For 14 point defects in crystals that contain germanium, the outward shift of the neighbours and maximum shift of a host atom were calculated with Tersoff using LAMMPS 22 Jul 2025. The results are collected in the following table.

```
crystal  crystal structure                                                                                        defect  mean outward shift of neighbours (Å)  max. shift of a host atom (Å)
SiGe11                  Cm                                            Si-on-Ge antisite (site 3 of 11), cell of 36 atoms                                −0.032                          0.034
SiGe           zinc blende                                                           Si-on-Ge antisite, cell of 32 atoms                                −0.034                          0.034
Si3Ge4                 R3m                                             Ge-on-Si antisite (site 6 of 6), cell of 42 atoms                                 0.032                          0.034
Si9Ge                I-4m2                                             Ge-on-Si antisite (site 4 of 5), cell of 50 atoms                                 0.036                          0.036
Si4Ge3                 R3m                                             Si-on-Ge antisite (site 3 of 6), cell of 42 atoms                                −0.032                          0.036
Si3Ge2                Imm2                                            Si-on-Ge antisite (next to 4 Ge), cell of 30 atoms                                −0.033                          0.037
Si3Ge5                  Cm                                             Ge-on-Si antisite (site 1 of 6), cell of 32 atoms                                 0.030                          0.039
Ge                 diamond                                                                  Ge vacancy, cell of 31 atoms                                 0.118                          0.118
SiGe5                 Imm2                                          Ge vacancy (next to 3 Ge and 1 Si), cell of 29 atoms                                 0.125                          0.183
Si7Ge5                  Cm                                                    Ge vacancy (site 4 of 5), cell of 23 atoms                                 0.103                          0.220
Si5Ge7                  Cm                                                    Ge vacancy (site 7 of 7), cell of 35 atoms                                 0.183                          0.221
Si2Ge                   Cm                                                    Si vacancy (site 1 of 8), cell of 23 atoms                                 0.141                          0.229
Si13Ge3                 Cm                                                    Ge vacancy (site 3 of 3), cell of 31 atoms                                 0.169                          0.232
Si3Ge                  R3m  Si vacancy (next to 3 Ge and 1 Si), +1% biaxial strain in the (0001) plane, cell of 51 atoms                                 0.183                          0.258
```

A larger outward shift of the neighbours generally goes together with a larger maximum shift of a host atom in this table. Comparing the Ge-on-Si antisite in Si3Ge4 with the Si-on-Ge antisite in Si3Ge2 gives a counterexample. The outward shift of the neighbours is larger for the Ge-on-Si antisite in Si3Ge4 (0.032 Å against −0.033 Å), while the maximum shift of a host atom is smaller (0.034 Å against 0.037 Å).